The table lists the band gaps of 6 crystals that contain gallium, calculated with PBE+D2 in Quantum ESPRESSO 7.5. The structures used here were obtained from an earlier relaxation with PBE. Unlike the other columns, the mean atomic mass comes directly from the formula, not from the calculations.

```
crystal           mean atomic mass (u)  band gap (eV)
AlGaIn2N4 (Cm)                   47.80           0.73
ZrGa3 (I4/mmm)                   75.10           0.00
Ga2PN (R3m)                      46.11           0.00
Sc3GaO6 (R3)                     30.06           4.27
Sc3GaN4 (P6_3mc)                 32.58           0.99
AlGaIn2Se6 (R3)                  80.02           0.00
```

In most cases, the band gap is smaller where the mean atomic mass is higher. AlGaIn2N4 departs from this trend: its mean atomic mass of 47.80 u exceeds the 46.11 u of Ga2PN, yet its band gap of 0.73 eV is larger than the 0.00 eV of Ga2PN.

The band gaps given here, computed with PBE+D2, are expected to lie below measured values.